### Results on surface energy, ionisation energy, band gap and mean nearest-neighbour distance for films with (100) faces

Listed here are 10 films with (100) faces with their surface energy, ionisation energy, band gap and mean nearest-neighbour distance, each obtained from an r2SCAN calculation in the unnamed plane-wave code.

| crystal | crystal structure | film | surface energy (J/m²) | ionisation energy (eV) | band gap (eV) | mean nearest-neighbour distance (Å) |
|---|---|---|---|---|---|---|
| Cd3Hg2SeS4(100) | I-4m2 | 6.3 Å | 0.387 | 5.6 | 1.32 | 2.51 |
| AlAgHg2S4(100) | I-42m | 14.4 Å | 0.387 | 6.5 | 1.34 | 2.34 |
| Al4GaSb5(100) | Imm2 | 4.3 Å | 0.523 | 5.3 | 1.66 | 2.61 |
| SrCu2SiS4(100) | I-42m | 12.3 Å | 0.411 | 4.9 | 1.80 | 2.28 |
| Mg2AlAgS4(100) | I-42m | 14.2 Å | 0.944 | 6.5 | 1.98 | 2.31 |
| Li3SbO4(100) | I4/mmm | 8.3 Å | 0.684 | 6.2 | 2.75 | 1.97 |
| ZrO2(100) | P4_2/nmc | 5.4 Å | 1.874 | 5.0 | 3.08 | 2.06 |
| SiGeN2O(100) | P2_1 | 4.8 Å | 1.789 | 7.1 | 3.31 | 1.65 |
| Sr2HfSnO6(100) | I4/m | 5.8 Å | 1.226 | 5.6 | 3.55 | 2.08 |
| HfO2(100) | P4_2/nmc | 8.8 Å | 1.717 | 5.3 | 3.71 | 2.05 |

At 3.71 eV, the band gap of HfO2(100) is the largest in the set, while Cd3Hg2SeS4(100) comes lowest with 1.32 eV. Looking across the table, surface energy and band gap tend to rise together, although the trend is not strict. For ZrO2(100) and Sr2HfSnO6(100), things go the other way: ZrO2(100) leads in surface energy with 1.874 J/m² against 1.226 J/m², but its band gap is smaller, at 3.08 eV compared with 3.55 eV. Of the crystals listed, 5 contain oxygen. Their mean band gap is 3.28 eV, while the remaining ones average 1.62 eV.